Results for films with (001) faces: mean nearest-neighbour distance and surface energy

Here you find 16 films with (001) faces. For each of them, the mean nearest-neighbour distance and surface energy were calculated with PET-OMAD-S in UPET, and the table shows the results.

```
crystal	crystal structure	film	mean nearest-neighbour distance (Å)	surface energy (J/m²)
YB12(001)	Fm-3m	11.2 Å	1.77	3.328
WMo6(001)	C2/m	5.2 Å	2.52	3.301
Ru(001)	fcc	3.8 Å	2.48	3.049
Ta6Mo(001)	C2/m	7.2 Å	2.71	2.947
Ti3CN2(001)	Immm	13.5 Å	2.07	2.819
Ta3Si2Ge4(001)	C222	6.7 Å	2.61	1.706
WSiGe(001)	C2/m	18.3 Å	2.59	1.545
HfN(001)	rock salt	11.3 Å	2.21	1.446
ZrN(001)	rock salt	6.8 Å	2.23	1.426
CuP2(001)	P2_1/c	13.7 Å	2.20	1.335
ScN(001)	rock salt	4.5 Å	2.12	1.325
PdPtAs4(001)	P2_1/c	9.0 Å	2.44	0.973
Ga(001)	Cmce	9.0 Å	2.47	0.651
Ba2RuO4(001)	I4/mmm	20.0 Å	2.20	0.438
BaHgPb(001)	C2/m	12.2 Å	3.17	0.382
PdSe2(001)	Pa-3	6.3 Å	2.45	0.298
```

The mean nearest-neighbour distance ranges from 1.77 Å for YB12(001) to 3.17 Å for BaHgPb(001). For these crystals, knowing the surface energy tells you little about the mean nearest-neighbour distance.